Formation energy and band gap of crystals of space group Cmc2_1

Values: formation energy and band gap of 8 crystals of space group Cmc2_1, obtained from PBE calculations run in CP2K 2026.2. Mean atomic mass comes from the formula, not from the calculations.

| crystal | mean atomic mass (u) | formation energy (eV/atom) | band gap (eV) |
|---|---|---|---|
| LaTaSe4 | 106.0 | -1.11 | 0.000 |
| Cd3Se2S | 87.9 | -0.67 | 0.620 |
| SiGe3Sn2 | 80.6 | 0.07 | 0.000 |
| Sc2HfGeO7 | 41.2 | -2.82 | 1.705 |
| Ti2SeN2 | 40.5 | -1.23 | 0.796 |
| Sc2ZrGeO7 | 33.3 | -2.76 | 1.769 |
| Sc2TiGeO7 | 29.3 | -2.69 | 3.045 |
| Mg2ZnO3 | 27.0 | -2.15 | 2.358 |

Going down the group, the band gap falls throughout: Sc2TiGeO7 3.045 eV, Sc2ZrGeO7 1.769 eV, Sc2HfGeO7 1.705 eV. Crystals with a higher mean atomic mass mostly have a smaller band gap.

Cd3Se2S goes against this: its mean atomic mass is higher than that of SiGe3Sn2 (87.9 u against 80.6 u), yet its band gap is larger (0.620 eV against 0.000 eV). The 4 crystals that contain oxygen average 2.219 eV in band gap, the others 0.354 eV.